**Young's modulus, formation energy and elastic constant C44 calculated for crystals of space group P3m1 that contain phosphorus**

The following table reports calculated Young's modulus, formation energy and elastic constant C44 for 19 crystals of space group P3m1 that contain phosphorus, obtained with PBEsol in the unnamed code.

```
crystal     Young's modulus (GPa)  formation energy (eV/atom)  C44 (GPa)
AlIn2Sb2P                      65                     -0.1268         22
Ga6PN5                        205                     -0.4172         70
In2BP3                         83                      0.1060         34
In6AsPN4                       98                      0.0899         29
Al2BiP                         69                     -0.1146         25
B4PN3                         545                     -0.6968        233
B2PN                          445                     -0.3196        167
Ga3As2P                       115                     -0.3339         41
Al2In4As5P                     78                     -0.2549         24
AlGaBiP                        67                     -0.1078         22
Al2GaB3P6                     177                     -0.1957         53
In2AuP3                        37                      0.0057          5
Ga6Sb3As2P                     91                     -0.1850         32
GaB2P3                        213                     -0.2006         79
Al2InAsP2                      98                     -0.4015         33
In6SbAs3P2                     66                     -0.1460         21
Ga6As5P                       110                     -0.3124         36
In3SbAsP                       64                     -0.1210         22
Al3Ga2InP6                    111                     -0.4377         35
```

The highest elastic constant C44 in the table belongs to B4PN3 (233 GPa) and the lowest elastic constant C44 to In2AuP3 (5 GPa). The Young's modulus and the elastic constant C44 are positively correlated: where the Young's modulus is higher, the elastic constant C44 is usually higher too. This trend is not without exceptions. In6AsPN4 has a higher Young's modulus than In2BP3 (98 GPa against 83 GPa), yet its elastic constant C44 is lower (29 GPa against 34 GPa). A further exception concerns In6SbAs3P2 and In3SbAsP: In6SbAs3P2 has the higher Young's modulus (66 GPa against 64 GPa), yet its elastic constant C44 of 21 GPa is lower than the 22 GPa found for In3SbAsP.